Below are the maximum shift of a host atom, gap between filled and empty levels and defect formation energy of 8 point defects in crystals that contain bismuth. They were calculated with LDA. The program was VASP.

```
crystal     crystal structure                                                       defect  max. shift of a host atom (Å)  gap between filled and empty levels (eV)  defect formation energy (eV)
BiSb3Te6                    –     Te-on-Sb antisite (site 1 of 3), sheet, cell of 20 atoms                            0.3                                       0.0                           0.9
ZrPbBi2O6                  R3                   Bi vacancy (site 1 of 2), cell of 29 atoms                            0.6                                       0.0                           3.5
TlBiTeSe                  R3m                          Te-on-Se antisite, cell of 28 atoms                            0.2                                       0.3                           0.4
BiSbTe3                     –                          Sb vacancy, sheet, cell of 19 atoms                            2.4                                       0.0                           1.6
BiSb3Te4S2                 Cm             Te-on-S antisite (3-fold site), cell of 30 atoms                            0.1                                       0.1                           0.3
GeBiSbTe4                   –  Te vacancy (next to 3 Bi and 3 Ge), sheet, cell of 27 atoms                            0.2                                       0.4                           1.6
ScBiTeSeS                   –  Se vacancy (next to 2 Bi and 1 Sc), sheet, cell of 19 atoms                            0.3                                       0.1                           1.8
SnBiSbS4                    –                   Bi-on-Sb antisite, sheet, cell of 28 atoms                            0.1                                       0.5                          −0.3
```

As a rule, a larger gap between filled and empty levels goes with a smaller maximum shift of a host atom in this table. Compare the Te vacancy in GeBiSbTe4 with the Te-on-S antisite in BiSb3Te4S2. The gap between filled and empty levels is larger for the Te vacancy in GeBiSbTe4 (0.4 eV against 0.1 eV). The maximum shift of a host atom is larger for the Te vacancy in GeBiSbTe4 (0.2 Å against 0.1 Å). This runs against the tendency.

Every defect is neutral. The pure elements serve as the source and sink of the exchanged atoms.